Listed below are 14 sheets that contain sulfur together with their band gap, ionisation energy and electron affinity, as obtained from calculations with r2SCAN in GPAW. The geometries were not optimized with the present method. They had been relaxed with PBEsol in advance.

| crystal | band gap (eV) | ionisation energy (eV) | electron affinity (eV) |
|---|---|---|---|
| PbS | 1.96 | 4.529 | 2.573 |
| GeS | 1.54 | 4.690 | 3.150 |
| AlGaP2S6 | 1.70 | 5.263 | 3.559 |
| AlFeP2S6 | 0.62 | 4.417 | 3.801 |
| Sb2S3 | 1.42 | 5.501 | 4.078 |
| In3Se2S | 2.25 | 6.388 | 4.138 |
| MnBi2S4 | 1.29 | 5.766 | 4.480 |
| CdBi2S4 | 1.48 | 6.410 | 4.931 |
| ZrHf2S6 | 1.47 | 6.653 | 5.185 |
| ZrHf4TiS12 | 1.08 | 6.537 | 5.460 |
| Hf2TiSnS8 | 0.84 | 6.606 | 5.761 |
| Ti2SeS3 | 0.66 | 6.509 | 5.851 |
| Cr3CoS4Br4 | 0.19 | 6.266 | 6.072 |
| TiSnS4 | 0.24 | 6.616 | 6.375 |

Crystals with a higher ionisation energy tend to have a larger electron affinity as well, although the relation is not strict. The trend does not hold for all pairs. The ionisation energy of ZrHf2S6 is higher than that of Cr3CoS4Br4 (6.653 eV against 6.266 eV), but its electron affinity is smaller (5.185 eV against 6.072 eV).